Films with (010) faces that contain carbon, calculated mean nearest-neighbour distance and surface energy

The table below lists the mean nearest-neighbour distance and surface energy of 9 films with (010) faces that contain carbon, calculated with PET-OMAD-S in UPET.

| crystal | crystal structure | film | mean nearest-neighbour distance (Å) | surface energy (J/m²) |
|---|---|---|---|---|
| W2C(010) | Pbcn | 9.1 Å | 2.079 | 3.4 |
| Zr2HfMoC4(010) | Cm | 4.9 Å | 2.139 | 3.3 |
| Ta2NbCN2(010) | Amm2 | 13.7 Å | 2.065 | 3.2 |
| Nb4CN(010) | P2_1/m | 6.2 Å | 2.083 | 2.9 |
| Hf2TaC3(010) | Immm | 9.1 Å | 2.204 | 1.9 |
| Zr3Ti2C5(010) | C2/m | 4.6 Å | 2.131 | 1.7 |
| ZrTa4C5(010) | Immm | 6.8 Å | 2.177 | 1.7 |
| Ta2NbC3(010) | Immm | 9.0 Å | 2.140 | 1.6 |
| Si2GeSnC2(010) | Cm | 3.4 Å | 1.928 | 1.0 |

The largest mean nearest-neighbour distance in the table was found for Hf2TaC3(010), at 2.204 Å. The smallest mean nearest-neighbour distance was that of Si2GeSnC2(010), at 1.928 Å. Sorting the crystals by mean nearest-neighbour distance did not bring the surface energy into any clear order. The mean nearest-neighbour distance hardly separated Zr2HfMoC4(010) (2.139 Å) from Zr3Ti2C5(010) (2.131 Å). The surface energy did: 3.3 J/m² for Zr2HfMoC4(010), 1.7 J/m² for Zr3Ti2C5(010).